## Volume per atom, Poisson's ratio and Young's modulus, crystals that contain silicon

The volume per atom, Poisson's ratio and Young's modulus of 8 crystals that contain silicon were calculated with r2SCAN+rVV10, using VASP, and are given in the table.

```
crystal,volume per atom (Å³),Poisson's ratio,Young's modulus (GPa)
SiGeSn2 (P-4m2),27.787,0.24,97.2
Si7Pb (I-42m),21.968,0.23,137.3
Si5Ge2C (P-42m),17.722,0.21,187.0
TaSi2 (I4/mmm),14.470,0.18,368.8
TaSi2 (P6_222),14.376,0.19,376.5
MoSi2 (P6_222),13.268,0.20,401.5
CrSi2 (I4/mmm),11.574,0.16,448.5
SiC (zinc blende),10.299,0.16,472.2
```

Crystals with a higher Poisson's ratio mostly have a lower Young's modulus, with some exceptions. One exception: the Poisson's ratio of MoSi2 is higher than that of TaSi2 (I4/mmm), 0.20 against 0.18, yet its Young's modulus, 401.5 GPa, is higher than 368.8 GPa.